For 10 crystals that contain aluminium I computed shear modulus, mean nearest-neighbour distance and density at the r2SCAN level in VASP 6.6.1. The table gives the values.

| crystal | shear modulus (GPa) | mean nearest-neighbour distance (Å) | density (g/cm³) |
|---|---|---|---|
| Sc3AlSi (Pm-3m) | 45 | 2.69 | 2.57 |
| Al2PN (R3m) | 68 | 2.03 | 2.74 |
| AlB3P4 (Amm2) | 107 | 2.03 | 2.75 |
| Al3AsP2 (Imm2) | 50 | 2.38 | 2.84 |
| Al2AsP (Pmn2_1) | 49 | 2.39 | 3.07 |
| AlInO2 (I4mm) | 43 | 1.98 | 4.81 |
| AlGaO3 (R3c) | 134 | 1.88 | 5.30 |
| Al2CuAgO4 (P-6m2) | 72 | 1.92 | 5.75 |
| AlTlSb2 (P-4m2) | 23 | 2.74 | 5.95 |
| AlGaNi2 (Heusler) | 65 | 2.48 | 7.54 |

Of all the crystals, AlGaO3 has the highest shear modulus, at 134 GPa, and AlTlSb2 has the lowest, at 23 GPa. Sorting by shear modulus shows a tendency: the crystals with a higher shear modulus mostly have a smaller mean nearest-neighbour distance. This does not hold for AlGaNi2 and AlInO2. Although AlGaNi2 has the higher shear modulus (65 GPa against 43 GPa), its mean nearest-neighbour distance of 2.48 Å is larger than that of AlInO2, 1.98 Å.